### Work function and density of states near the Fermi level across films with (100) faces

Below are the work function and density of states near the Fermi level of 14 films with (100) faces, all computed with PBEsol using Quantum ESPRESSO.

```
crystal,crystal structure,film,work function (eV),DOS within 0.2 eV of the Fermi level (states/eV per atom)
Ti5VN6(100),C2/m,18.8 Å,3.04,0.454
ZrTiSi2(100),Pmn2_1,5.6 Å,3.97,0.553
Sn4Pb(100),I-4m2,7.0 Å,4.10,0.406
NbVO4(100),Imm2,7.9 Å,4.10,0.278
MnFeNi3(100),–,"7 Å, Mn at the surface",4.30,0.892
Al2Cu(100),I4/mcm,12.0 Å,4.42,0.378
Mn3CuAs2(100),–,"7 Å, Cu at the surface",4.44,0.667
CuAg2Sn(100),Pmn2_1,6.9 Å,4.55,0.323
NiCu(100),C2/m,13.6 Å,4.57,1.070
Hg(100),I4/mmm,13.3 Å,4.63,0.197
Co2NiSi6(100),Immm,3.8 Å,4.81,0.532
NiPdSi2(100),P2_1,4.5 Å,4.89,0.406
CoNiSi4(100),C2/m,12.3 Å,4.93,0.258
Ru2SO3(100),–,"9 Å, S at the surface",5.46,0.689
```

No clear trend connects work function with density of states near the Fermi level in this table. CuAg2Sn(100) (4.55 eV) and NiCu(100) (4.57 eV) hardly differ in work function, but their density of states near the Fermi level is 0.323 states/eV per atom and 1.070 states/eV per atom. Ru2SO3(100) tops the table in work function with 5.46 eV, while Ti5VN6(100) is at the bottom with 3.04 eV.